The table lists the band gap, effective electron mass, formation energy and effective hole mass of 10 crystals of space group I-4 that contain selenium, calculated with PBEsol in GPAW 26.7.0.

| crystal | band gap (eV) | electron mass (mₑ) | formation energy (eV/atom) | hole mass (mₑ) |
|---|---|---|---|---|
| Li2CdSiSe4 | 2.360 | 0.25 | -0.796 | 0.910 |
| CaMgInAgSe4 | 1.182 | 0.16 | -0.903 | 0.575 |
| Na2AlBSe4 | 2.549 | 0.22 | -0.738 | 0.471 |
| Mg5Te4Se | 2.295 | 0.17 | -0.893 | 0.441 |
| Al4SeC2S | 1.357 | 0.31 | -0.481 | 0.431 |
| NaGa2AgSe4 | 0.910 | 0.12 | -0.601 | 0.312 |
| Ga4SeC2S | 1.406 | 0.26 | -0.089 | 0.272 |
| Zn5Te4Se | 1.190 | 0.08 | -0.449 | 0.191 |
| LiIn2AuSe4 | 0.307 | 0.05 | -0.548 | 0.150 |
| In4SeC2S | 0.486 | 0.05 | 0.168 | 0.131 |

The formation energy ranges from -0.903 eV/atom for CaMgInAgSe4 to 0.168 eV/atom for In4SeC2S. The data show a general trend of effective hole mass falling with increasing formation energy. For Ga4SeC2S and LiIn2AuSe4 the trend does not hold: Ga4SeC2S has the higher formation energy (-0.089 eV/atom, -0.548 eV/atom for LiIn2AuSe4), and its effective hole mass of 0.272 mₑ is larger than the 0.150 mₑ of LiIn2AuSe4. Moving down the group, the formation energy grows without interruption (Al4SeC2S -0.481 eV/atom, Ga4SeC2S -0.089 eV/atom, In4SeC2S 0.168 eV/atom).